The volumes per atom shown for these 7 crystals of three elements are calculated values, obtained with PET-MAD-S 1.6 in UPET. The mean atomic mass column is read off the formula, not computed in the runs.

```
crystal           volume per atom (Å³)  mean atomic mass (u)
SnPSe3 (P2_1/c)                  26.72                  77.3
In3Cu2Ag5 (Pm)                   18.41                 101.1
K5LiSe3 (P-62m)                  35.27                  48.8
Ge2Pb5C3 (P3m1)                  23.87                 121.7
SrMg2Bi2 (P-3m1)                 32.42                 110.8
RbReO4 (I4_1/a)                  18.49                  55.9
Cu2TeS (I-42d)                   20.76                  71.7
```

As far as this table goes, volume per atom and mean atomic mass appear unrelated. A close match in volume per atom does not guarantee one in mean atomic mass. In3Cu2Ag5 (18.41 Å³) and RbReO4 (18.49 Å³) show this, with mean atomic masses of 101.1 u and 55.9 u. Of all the crystals listed, K5LiSe3 has the largest volume per atom (35.27 Å³) and In3Cu2Ag5 the smallest volume per atom (18.41 Å³).